Calculated volume per atom, density and formation energy for crystals that contain calcium

Calculations with SevenNet-0 in SevenNet supplied the volume per atom, density and formation energy for the 13 crystals that contain calcium listed here. The mean atomic mass in the table is not a result of the calculations. It follows directly from the chemical formula.

```json
[
  {"crystal": "CaSn3", "structure": "Cu3Au type", "mean atomic mass (u)": 99.05, "volume per atom (Å³)": 27.4, "density (g/cm³)": 6.01, "formation energy (eV/atom)": -0.401},
  {"crystal": "BaCaMg2Zn2", "structure": "Amm2", "mean atomic mass (u)": 59.46, "volume per atom (Å³)": 27.1, "density (g/cm³)": 3.65, "formation energy (eV/atom)": -0.151},
  {"crystal": "CaHgAs", "structure": "P6_3/mmc", "mean atomic mass (u)": 105.20, "volume per atom (Å³)": 24.6, "density (g/cm³)": 7.10, "formation energy (eV/atom)": -0.557},
  {"crystal": "CaCu2Te2", "structure": "P-3m1", "mean atomic mass (u)": 84.47, "volume per atom (Å³)": 24.5, "density (g/cm³)": 5.72, "formation energy (eV/atom)": -0.650},
  {"crystal": "CaTiS3", "structure": "P4mm", "mean atomic mass (u)": 36.83, "volume per atom (Å³)": 23.8, "density (g/cm³)": 2.57, "formation energy (eV/atom)": -1.471},
  {"crystal": "Ca6SeSO4", "structure": "P-3m1", "mean atomic mass (u)": 34.62, "volume per atom (Å³)": 17.4, "density (g/cm³)": 3.31, "formation energy (eV/atom)": -2.531},
  {"crystal": "BaCaCd2O4", "structure": "P4/mmm", "mean atomic mass (u)": 58.28, "volume per atom (Å³)": 16.5, "density (g/cm³)": 5.87, "formation energy (eV/atom)": -1.749},
  {"crystal": "Ca2ZnO3", "structure": "P-6m2", "mean atomic mass (u)": 32.26, "volume per atom (Å³)": 15.1, "density (g/cm³)": 3.54, "formation energy (eV/atom)": -2.348},
  {"crystal": "Ba2SrCaZr4O12", "structure": "I4/mmm", "mean atomic mass (u)": 47.96, "volume per atom (Å³)": 15.0, "density (g/cm³)": 5.31, "formation energy (eV/atom)": -3.215},
  {"crystal": "CaMg2ZnCd2O6", "structure": "Cm", "mean atomic mass (u)": 39.57, "volume per atom (Å³)": 14.7, "density (g/cm³)": 4.48, "formation energy (eV/atom)": -1.924},
  {"crystal": "SrCaPt3O8", "structure": "R3m", "mean atomic mass (u)": 64.69, "volume per atom (Å³)": 14.2, "density (g/cm³)": 7.57, "formation energy (eV/atom)": -1.353},
  {"crystal": "CaNi5", "structure": "P6/mmm", "mean atomic mass (u)": 55.59, "volume per atom (Å³)": 13.6, "density (g/cm³)": 6.76, "formation energy (eV/atom)": -0.121},
  {"crystal": "Ca2ScNbO6", "structure": "P4/mmm", "mean atomic mass (u)": 31.40, "volume per atom (Å³)": 13.3, "density (g/cm³)": 3.91, "formation energy (eV/atom)": -2.974}
]
```

Broadly speaking, mean atomic mass and density increase together in this table. The tendency does not hold everywhere. For BaCaMg2Zn2, the mean atomic mass is 59.46 u, above the 47.96 u of Ba2SrCaZr4O12, but the density of BaCaMg2Zn2, 3.65 g/cm³, is lower than that of Ba2SrCaZr4O12, 5.31 g/cm³. Although the atoms of BaCaMg2Zn2 are heavier, it is the less dense of the two because they take up more room, with a volume per atom of 27.1 Å³ against 15.0 Å³ for Ba2SrCaZr4O12. The 3 crystals that contain zinc have a mean density of 3.89 g/cm³, the others one of 5.41 g/cm³.